**Results for crystals of space group R3m that contain oxygen: density and formation energy**

The table lists the density and formation energy of 7 crystals of space group R3m that contain oxygen, as calculated at the PBEsol level with GPAW.

```json
[
  {"crystal": "SrTiO3", "density (g/cm³)": 5.1, "formation energy (eV/atom)": -3.235},
  {"crystal": "Hf3GeO8", "density (g/cm³)": 3.7, "formation energy (eV/atom)": -2.763},
  {"crystal": "ZrHfPb2O6", "density (g/cm³)": 9.0, "formation energy (eV/atom)": -2.555},
  {"crystal": "ZrHfSn2O6", "density (g/cm³)": 7.0, "formation energy (eV/atom)": -2.549},
  {"crystal": "ZrHfGe2O6", "density (g/cm³)": 6.0, "formation energy (eV/atom)": -2.508},
  {"crystal": "Si3GeO8", "density (g/cm³)": 2.1, "formation energy (eV/atom)": -2.418},
  {"crystal": "ZnCdO2", "density (g/cm³)": 6.3, "formation energy (eV/atom)": -1.183}
]
```

For the crystals listed, the density does not follow the formation energy in any evident way. Along the series ZrHfGe2O6 6.0 g/cm³, ZrHfSn2O6 7.0 g/cm³, ZrHfPb2O6 9.0 g/cm³, obtained by replacing one element with its heavier group homologues, a steady rise in the density is observed.